Carbon interstitials: maximum shift of a host atom, defect formation energy and maximum atomic spin moment

For 8 carbon interstitials, maximum shift of a host atom, defect formation energy and maximum atomic spin moment were calculated with PBEsol using VASP 6.6.1 and are tabulated below.

| crystal | crystal structure | defect | max. shift of a host atom (Å) | defect formation energy (eV) | max. spin moment of an atom (μB) |
|---|---|---|---|---|---|
| Lu2MnS4 | spinel | C interstitial, cell of 29 atoms | 1.5 | 3.581 | 4.22 |
| CaMg14Mn | Amm2 | C interstitial, cell of 33 atoms | 0.3 | 0.514 | 3.72 |
| MnNi3 | Cu3Au type | C interstitial, cell of 33 atoms | 0.1 | 0.276 | 3.15 |
| Co2NiPt | P4/mmm | C interstitial, cell of 33 atoms | 0.1 | 0.554 | 1.75 |
| Co | fcc | C interstitial, cell of 28 atoms | 0.1 | 0.406 | 1.69 |
| Fe3CoB4 | Amm2 | C interstitial, cell of 25 atoms | 0.2 | 3.002 | 0.81 |
| SiC | wurtzite | C interstitial, cell of 37 atoms | 0.6 | 6.622 | 0.32 |
| AlNi3 | Cu3Au type | C interstitial, cell of 33 atoms | 0.1 | -0.481 | 0.00 |

The 3 crystals that contain nickel have a mean maximum shift of a host atom of 0.1 Å, the others one of 0.5 Å. A higher defect formation energy tends to go with a larger maximum shift of a host atom, with some exceptions. The C interstitial in Co2NiPt is an exception: its defect formation energy is higher than that of the C interstitial in CaMg14Mn (0.554 eV against 0.514 eV), yet its maximum shift of a host atom is smaller (0.1 Å against 0.3 Å). All defects are neutral. Their energies are for atoms exchanged with the pure elements.